### Work function and mean nearest-neighbour distance across single layers that contain carbon

We collect here the work function and mean nearest-neighbour distance of 8 single layers that contain carbon. PBEsol calculations in GPAW 26.7.0 provide every value.

```
crystal,work function (eV),mean nearest-neighbour distance (Å)
LiC12,3.4,1.501
AgC12,4.3,1.563
AsPTeC2,4.8,1.987
As2TeC2,4.7,2.073
Y2C2IBr,4.5,2.201
YCI,4.5,2.238
La2C2IBr,4.7,2.314
TaNbCS2,5.6,2.318
```

As a rule, the crystals with the larger work function also show the larger mean nearest-neighbour distance. AsPTeC2 and YCI run against this trend: AsPTeC2 has the larger work function (4.8 eV against 4.5 eV), yet its mean nearest-neighbour distance is smaller, 1.987 Å against 2.238 Å. TaNbCS2 has the largest mean nearest-neighbour distance in the table, 2.318 Å, and LiC12 the smallest, 1.501 Å.